Computed values for crystals of three elements: band gaps

For 9 crystals of three elements, the band gaps were calculated with TASK, using GPAW, and are collected in the table below. All crystal structures had first been relaxed with PBE, and the calculations start from these. Unlike the other columns, the mean atomic mass comes from the formula alone and was not calculated.

```
crystal,mean atomic mass (u),band gap (eV)
Pb4SeS3 (Cmmm),125.5,1.42
CdCo2O4 (spinel),42.0,1.47
Ba2PbO4 (I4/mmm),78.0,1.87
Cd2SeS (P3m1),84.0,2.12
MgZn5O6 (R3),37.3,2.50
KMgSb (P4/nmm),61.7,2.86
Zr3Si3N8 (R3),33.6,3.38
GaAl3N4 (P3m1),25.8,4.61
ScGaO3 (R3c),32.5,5.16
```

The mean atomic mass mostly runs against the band gap: crystals with a larger band gap generally show a lower mean atomic mass. The trend does not hold for Cd2SeS and CdCo2O4. Although Cd2SeS has the larger band gap, 2.12 eV compared with 1.47 eV, its mean atomic mass of 84.0 u is higher than that of CdCo2O4, 42.0 u.